The following table collects calculated values of the density, longitudinal speed of sound and elastic constant C12 for 6 crystals of space group R3m. Each value was obtained with PET-MAD-S 1.6, as implemented in UPET 0.3.1.

```
crystal     density (g/cm³)  longitudinal speed of sound (km/s)  C12 (GPa)
Ge5Pb3                 7.08                                2.75      24.14
GaInBiAs               6.45                                3.56      30.82
Zn5Cd2Te7              5.65                                3.53      31.04
TlSiP                  5.89                                4.26      45.04
GaIn4As2N3             6.27                                4.50      67.30
HfTa2WC4              14.33                                5.67     146.44
```

The longitudinal speed of sound ranges from 2.75 km/s for Ge5Pb3 to 5.67 km/s for HfTa2WC4. In general, the longitudinal speed of sound rises with the elastic constant C12, though not in every case. The tendency does not hold for Zn5Cd2Te7 and GaInBiAs: Zn5Cd2Te7 has the higher elastic constant C12, 31.04 GPa against 30.82 GPa, but a lower longitudinal speed of sound, 3.53 km/s against 3.56 km/s.